Using the unnamed code with HISS, maximum atomic spin moment and change in volume per atom were computed for 11 point defects in crystals that contain magnesium, and these values make up the table below.

```
crystal	crystal structure	defect	max. spin moment of an atom (μB)	change in volume (%)
MgMnCr4Se8	F-43m	Ti-doped, cell of 28 atoms	4.567	0.862
MgAl2O4	Cmcm	Ni-doped, cell of 70 atoms	0.884	0.147
MgWO4	P2/c	25% Cu	0.842	0.041
Mg2InSbN4	Pmn2_1	Na-doped, cell of 64 atoms	0.732	0.967
MgSiO3	Cmcm	B-doped, cell of 60 atoms	0.724	1.374
Mg2InPN4	Pmn2_1	Hg-doped, cell of 64 atoms	0.513	0.599
Mg3BN3	P4/mmm	C-doped, cell of 56 atoms	0.499	0.923
MgSnAsP	I2_12_12_1	Ge-doped, cell of 32 atoms	0.354	0.520
Mg2SiO4	P-3m1	Bi-doped, cell of 42 atoms	0.304	3.737
La2MgGeO6	R-3	Bi-doped, cell of 70 atoms	0.216	2.978
MgSe	R3m	I-doped, cell of 24 atoms	0.052	2.780
```

As a rule, though not without exceptions, a larger maximum atomic spin moment goes with a smaller change in volume per atom in this table. Na-doped Mg2InSbN4 runs against this trend. Its maximum atomic spin moment is larger than that of Ge-doped MgSnAsP (0.732 μB against 0.354 μB), yet its change in volume per atom is larger (0.967 % against 0.520 %). Reading down the column, Bi-doped Mg2SiO4 has the largest change in volume per atom, 3.737 %, and MgWO4 with 25% Cu the smallest, 0.041 %.